Computed values: elastic constant C13, c-axis thermal expansion coefficient at 300 K and elastic constant C33 of crystals that contain tungsten

The table lists 17 crystals that contain tungsten with their elastic constant C13, c-axis thermal expansion coefficient at 300 K and elastic constant C33. All values were calculated with PET-OMAD-S in UPET 0.3.1.

| crystal | C13 (GPa) | c-axis thermal expansion coefficient at 300 K (×10⁻⁶/K) | C33 (GPa) |
|---|---|---|---|
| CuW (P4/nmm) | 143.4 | 13.08 | 343 |
| WP (WC type) | 217.5 | 9.04 | 482 |
| WSiGe (I4mm) | 96.6 | 8.13 | 452 |
| Al5W (P6_322) | 83.3 | 7.87 | 289 |
| WSi2 (I4/mmm) | 99.1 | 6.88 | 519 |
| WMoSi4 (P4/mmm) | 97.0 | 6.80 | 496 |
| VWN2 (P-6m2) | 208.9 | 6.58 | 685 |
| TaW2Mo (P4/mmm) | 188.8 | 6.01 | 396 |
| WMo2 (I4/mmm) | 190.7 | 5.46 | 437 |
| WMo (P4/nmm) | 198.2 | 5.26 | 438 |
| TiWN2 (P-6m2) | 156.3 | 4.80 | 645 |
| NbW2 (I4/mmm) | 178.6 | 4.52 | 355 |
| WC (WC type) | 203.7 | 3.37 | 845 |
| WMoC2 (P-3m1) | 217.4 | 2.21 | 803 |
| TaW2N3 (R32) | 255.4 | 0.94 | 622 |
| WN (WC type) | 287.2 | -1.81 | 573 |
| WSi (WC type) | 229.8 | -13.89 | 410 |

Compare the c-axis thermal expansion coefficient at 300 K with the elastic constant C13. In most cases the crystal whose c-axis thermal expansion coefficient at 300 K is larger has the lower elastic constant C13. Compare WP and TiWN2. WP has the larger c-axis thermal expansion coefficient at 300 K, 9.04 ×10⁻⁶/K against 4.80 ×10⁻⁶/K. But its elastic constant C13, 217.5 GPa, is higher than the 156.3 GPa of TiWN2. The c-axis thermal expansion coefficient at 300 K ranges from -13.89 ×10⁻⁶/K for WSi to 13.08 ×10⁻⁶/K for CuW.